I ran r2SCAN calculations in VASP 6.6.1 for 12 crystals of space group I-42m that contain tellurium, and the table gives the volume per atom and density that came out of them. Unlike the other columns, the mean atomic mass follows from the formula alone.

| crystal | mean atomic mass (u) | volume per atom (Å³) | density (g/cm³) |
|---|---|---|---|
| Cu3PTe4 | 92 | 25.59 | 5.94 |
| CoCu2GeTe4 | 96 | 26.50 | 6.02 |
| ZnCu2SiTe4 | 91 | 26.59 | 5.71 |
| MnCu2GeTe4 | 96 | 27.87 | 5.70 |
| Cu3SbTe4 | 103 | 27.90 | 6.12 |
| Zn2GaCuTe4 | 97 | 27.94 | 5.75 |
| Cu3BiTe4 | 114 | 28.64 | 6.59 |
| Mg4Te3Se | 70 | 31.66 | 3.66 |
| Ga2HgTe4 | 121 | 32.40 | 6.23 |
| MgAg2SnTe4 | 109 | 33.60 | 5.37 |
| In4GeSb2Te | 113 | 34.00 | 5.51 |
| In2CdTe4 | 122 | 36.18 | 5.59 |

On the whole, the mean atomic mass is higher where the volume per atom is larger, though not in every case. The tendency does not hold for Mg4Te3Se and CoCu2GeTe4. The volume per atom of Mg4Te3Se is 31.66 Å³ and that of CoCu2GeTe4 is 26.50 Å³, but the mean atomic mass of Mg4Te3Se, 70 u, is lower than the 96 u of CoCu2GeTe4. The largest volume per atom in the table belongs to In2CdTe4, at 36.18 Å³, and the smallest to Cu3PTe4, at 25.59 Å³.